The electronic permittivity and mean nearest-neighbour distance given here for 6 crystals of space group Fd-3m are computed values. They come from r2SCAN calculations carried out with the unnamed code.

<table>
<tr><th>crystal</th><th>electronic relative permittivity</th><th>mean nearest-neighbour distance (Å)</th></tr>
<tr><td>Y2Ti2O7</td><td>5.376</td><td>2.0195</td></tr>
<tr><td>TiO2</td><td>2.985</td><td>1.8068</td></tr>
<tr><td>Si3N4</td><td>4.904</td><td>1.8028</td></tr>
<tr><td>Ge3N4</td><td>6.312</td><td>1.9212</td></tr>
<tr><td>GeO2</td><td>2.240</td><td>1.7142</td></tr>
<tr><td>SnS2</td><td>6.378</td><td>2.5778</td></tr>
</table>

There is a tendency for mean nearest-neighbour distance and electronic permittivity to move in the same direction. Crystals with a larger mean nearest-neighbour distance mostly show a higher electronic permittivity. Y2Ti2O7 and Ge3N4 run against this trend. Y2Ti2O7 has the larger mean nearest-neighbour distance (2.0195 Å against 1.9212 Å). Yet its electronic permittivity is lower, at 5.376 against 6.312. Compare TiO2 and Si3N4. Their mean nearest-neighbour distances are 1.8068 Å and 1.8028 Å, nearly equal. Their electronic permittivities are 2.985 and 4.904, clearly different. The mean nearest-neighbour distance of SnS2 is the largest in this set, at 2.5778 Å. At the other end, GeO2 has a mean nearest-neighbour distance of 1.7142 Å.